### Maximum atomic spin moment and band gap of crystals that contain oxygen

For this exercise I calculated the maximum atomic spin moment and band gap of 11 crystals that contain oxygen with PBE, running CP2K 2026.2, and collected the results in the table below. All calculations start from structures relaxed with another method, PBEsol. I did not calculate the mean atomic mass. It comes directly from the chemical formula.

\begin{tabular}{lrrrr}
\hline
crystal & structure & max. spin moment of an atom (μB) & mean atomic mass (u) & band gap (eV) \\
\hline
MnRh2O4 & spinel & 4.592 & 46.4 & 0.736 \\
Ba2FeSnO6 & P4/mmm & 3.135 & 54.5 & 0.000 \\
CrBO3 & R-3c & 3.098 & 22.2 & 1.616 \\
NbCrO4 & I4\_1md & 2.941 & 34.8 & 0.940 \\
BaMnO3 & P6\_3mc & 2.813 & 48.1 & 0.353 \\
Sr2TiMnO6 & P4/mmm & 2.659 & 37.4 & 0.187 \\
VAlO3 & Pnma & 2.213 & 25.2 & 0.397 \\
Sr2ZrCrO6 & P4/mmm & 2.070 & 41.4 & 0.000 \\
Ba2RuSnO6 & Fm-3m & 1.521 & 59.0 & 0.000 \\
NiAgO2 & R-3m & 0.782 & 49.6 & 0.000 \\
MoO2 & I4\_1/amd & 0.000 & 42.6 & 0.000 \\
\hline
\end{tabular}

Averaged over the 3 crystals that contain chromium, the band gap is 0.852 eV, against 0.209 eV for the rest. On the whole, band gap falls as mean atomic mass rises in this table, though not in every case. Not every pair fits. The band gap of MnRh2O4 is larger than that of Sr2TiMnO6 (0.736 eV against 0.187 eV), although the mean atomic mass of MnRh2O4 is higher (46.4 u against 37.4 u).